The table below gives surface energy, mean nearest-neighbour distance and minimum direct gap for 7 films with (10-10) faces, calculated with PBE+D3(BJ) using CP2K.

```json
[
  {"crystal": "CdSe(10-10)", "crystal structure": "wurtzite", "film": "11.2 Å", "surface energy (J/m²)": 0.41, "mean nearest-neighbour distance (Å)": 2.6218, "minimum direct gap (eV)": 1.2},
  {"crystal": "CdS(10-10)", "crystal structure": "wurtzite", "film": "7.1 Å", "surface energy (J/m²)": 0.50, "mean nearest-neighbour distance (Å)": 2.4872, "minimum direct gap (eV)": 1.7},
  {"crystal": "AlGa2In3As3P3(10-10)", "crystal structure": "P31m", "film": "12.3 Å", "surface energy (J/m²)": 0.57, "mean nearest-neighbour distance (Å)": 2.4505, "minimum direct gap (eV)": 1.1},
  {"crystal": "LiCl(10-10)", "crystal structure": "wurtzite", "film": "3.4 Å", "surface energy (J/m²)": 0.32, "mean nearest-neighbour distance (Å)": 2.2717, "minimum direct gap (eV)": 6.1},
  {"crystal": "SnO2(10-10)", "crystal structure": "P3_121", "film": "7.6 Å", "surface energy (J/m²)": 0.97, "mean nearest-neighbour distance (Å)": 1.9977, "minimum direct gap (eV)": 1.1},
  {"crystal": "ZnO(10-10)", "crystal structure": "wurtzite", "film": "5.6 Å", "surface energy (J/m²)": 1.07, "mean nearest-neighbour distance (Å)": 1.8986, "minimum direct gap (eV)": 1.3},
  {"crystal": "Al2GaB3P3N3(10-10)", "crystal structure": "P31m", "film": "9.6 Å", "surface energy (J/m²)": 1.70, "mean nearest-neighbour distance (Å)": 1.7201, "minimum direct gap (eV)": 1.7}
]
```

- The surface energy ranges from 0.32 J/m² for LiCl(10-10) to 1.70 J/m² for Al2GaB3P3N3(10-10).
- As a rule, the surface energy is lower where the mean nearest-neighbour distance is larger. This is a tendency, not a strict law.
- CdS(10-10) and LiCl(10-10) go against this tendency. CdS(10-10) has the larger mean nearest-neighbour distance of the two (2.4872 Å against 2.2717 Å), yet its surface energy (0.50 J/m²) is higher than that of LiCl(10-10) (0.32 J/m²).